Here we summarize LDA calculations in GPAW of the density of states near the Fermi level, lattice parameter c and volume per atom for 7 crystals of space group P4/nmm that contain nitrogen.

```
crystal  DOS within 0.2 eV of the Fermi level (states/eV per atom)  c (Å)  volume per atom (Å³)
TaWN                                                          0.24  7.726                  12.0
TaMoN                                                         0.25  7.682                  11.9
ZrTaN                                                         0.46  7.748                  13.8
TiTaN                                                         0.48  8.561                  12.2
RuWN                                                          0.67  8.592                  11.1
TaRuN                                                         0.71  7.793                  11.5
VRuN                                                          0.75  7.680                  10.0
```

In general, crystals with a larger volume per atom have a lower density of states near the Fermi level, although the relation is only approximate. The trend does not hold for ZrTaN and TaWN. With 13.8 Å³ against 12.0 Å³, ZrTaN has the larger volume per atom, and still its density of states near the Fermi level, at 0.46 states/eV per atom, is higher than that of TaWN, at 0.24 states/eV per atom. The 3 crystals that contain ruthenium have a mean volume per atom of 10.9 Å³, and the others one of 12.5 Å³. The volume per atom is largest for ZrTaN, with 13.8 Å³, and smallest for VRuN, with 10.0 Å³.